Each row is one of 10 films that contain calcium, with its calculated mean nearest-neighbour distance, ionisation energy and band gap. The method was PBE, and the program was VASP.

| crystal | crystal structure | film | mean nearest-neighbour distance (Å) | ionisation energy (eV) | band gap (eV) |
|---|---|---|---|---|---|
| CaMgC4(010) | Cm | 3.7 Å | 1.60 | 6.712 | 3.22 |
| CaZnF4(001) | I4_1/a | 11.2 Å | 2.01 | 8.309 | 4.93 |
| CaCdF4(100) | Pmmn | 3.9 Å | 2.25 | 7.450 | 4.05 |
| Ca2NCl(11-20) | P-3m1 | 3.6 Å | 2.33 | 2.720 | 0.82 |
| CaClF(11-20) | P6_3/mmc | 3.9 Å | 2.39 | 8.067 | 5.43 |
| Ca2BrF3(111) | – | 13 Å, Br at the surface | 2.47 | 7.510 | 4.31 |
| CaGa2Sb2(11-20) | R-3m | 8.7 Å | 2.71 | 3.925 | 0.22 |
| Ca3Se2S(11-20) | P-6m2 | 6.1 Å | 2.77 | 4.510 | 1.90 |
| CaZn2Sb2(11-20) | P-3m1 | 6.7 Å | 2.78 | 4.069 | 0.53 |
| Ca4AsPI2(010) | C2/m | 10.9 Å | 2.93 | 3.725 | 1.17 |

No crystal in the table exceeds CaZnF4(001) in ionisation energy, at 8.309 eV. None falls below Ca2NCl(11-20), at 2.720 eV. Sort the rows by ionisation energy, and the band gap mostly rises along with it. Compare CaGa2Sb2(11-20) with Ca2NCl(11-20). The ionisation energy is 3.925 eV for CaGa2Sb2(11-20) and 2.720 eV for Ca2NCl(11-20). The band gap is 0.22 eV and 0.82 eV. So CaGa2Sb2(11-20) has the higher ionisation energy and yet the smaller band gap. CaZn2Sb2(11-20) and Ca4AsPI2(010) likewise go against the tendency. With 4.069 eV, CaZn2Sb2(11-20) has the higher ionisation energy of the two. Ca4AsPI2(010) has 3.725 eV. Yet the band gap of CaZn2Sb2(11-20), 0.53 eV, is smaller than that of Ca4AsPI2(010), 1.17 eV.